## Minimum direct gap and effective electron mass for a set of crystals that contain chlorine

For 11 crystals that contain chlorine, the minimum direct gap and effective electron mass were calculated in GPAW at the GLLB-SC level and are listed below. Prior to the calculations, each structure was relaxed with PBE+D3(BJ). Mean atomic masses were derived from the formulas, not obtained from the calculations.

```
crystal,mean atomic mass (u),minimum direct gap (eV),electron mass (mₑ)
Cd2HgCl6 (C2/m),70.9,4.639,0.6
ScTaCl8 (P2),51.0,3.897,3.3
CdCl2 (R-3m),61.1,6.051,0.4
Cd3HgBr3Cl5 (Cm),79.6,4.084,0.6
Sc2Te2ICl (P3m1),84.6,2.462,0.7
ZrCl4 (P2/c),46.6,6.036,3.0
CdHgCl4 (C2/m),75.8,4.367,0.5
Mg2BrCl3 (P3m1),39.1,7.933,0.4
MgPbBr2Cl2 (Cm),77.0,5.622,1.2
CaMgCl4 (P2/m),34.4,8.782,0.5
MgCdCl4 (P2/c),46.4,6.582,0.6
```

Of all entries, CaMgCl4 has the largest minimum direct gap at 8.782 eV, while Sc2Te2ICl has the smallest at 2.462 eV. Crystals with a higher mean atomic mass mostly have a smaller minimum direct gap, though not in every case. Compare MgPbBr2Cl2 with ScTaCl8. The mean atomic mass of MgPbBr2Cl2 is higher (77.0 u against 51.0 u), yet its minimum direct gap (5.622 eV) is larger than that of ScTaCl8 (3.897 eV). The 4 crystals that contain magnesium have a mean minimum direct gap of 7.230 eV. The others average 4.505 eV.